# Crystals that contain niobium, densities of states near the Fermi level

We calculated densities of states near the Fermi level for 14 crystals that contain niobium with PBEsol, running GPAW. The values follow. All calculations use structures relaxed with PBE+D3(BJ). Mean atomic mass needs no calculation and is derived from the formula.

\begin{tabular}{lrrr}
\hline
crystal & structure & mean atomic mass (u) & DOS within 0.2 eV of the Fermi level (states/eV per atom) \\
\hline
NbSe2 & R3m & 83.62 & 0.865 \\
NbBiI & P3m1 & 142.93 & 1.101 \\
NbWS4 & Cm & 67.50 & 0.450 \\
NbPI & P3m1 & 83.59 & 1.018 \\
NbWMoS6 & P1 & 62.78 & 0.352 \\
NbWS4 & Pm & 67.50 & 0.437 \\
HfNbS4 & P2/m & 66.61 & 0.376 \\
TiNbS4 & P3m1 & 44.84 & 0.408 \\
NbWO4 & P-6m2 & 56.79 & 0.435 \\
NbS2 & R3m & 52.34 & 0.851 \\
NbSeS & P-6m2 & 67.98 & 0.895 \\
NbGaSe4 & P2/m & 79.75 & 0.356 \\
NbTeS & P6\_3mc & 84.19 & 1.104 \\
Nb2TeSe2S & P3m1 & 83.90 & 0.958 \\
\hline
\end{tabular}

Broadly, mean atomic mass rises with density of states near the Fermi level. The tendency fails for NbS2 and NbGaSe4: density of states near the Fermi level 0.851 states/eV per atom against 0.356 states/eV per atom, mean atomic mass 52.34 u against 79.75 u. The crystal with the higher density of states near the Fermi level, NbS2, has the lower mean atomic mass. For the 4 crystals that contain tungsten, the density of states near the Fermi level averages 0.418 states/eV per atom. The remaining crystals average 0.793 states/eV per atom. The density of states near the Fermi level hardly separates NbBiI (1.101 states/eV per atom) from NbTeS (1.104 states/eV per atom). Their mean atomic masses, 142.93 u and 84.19 u, are clearly apart.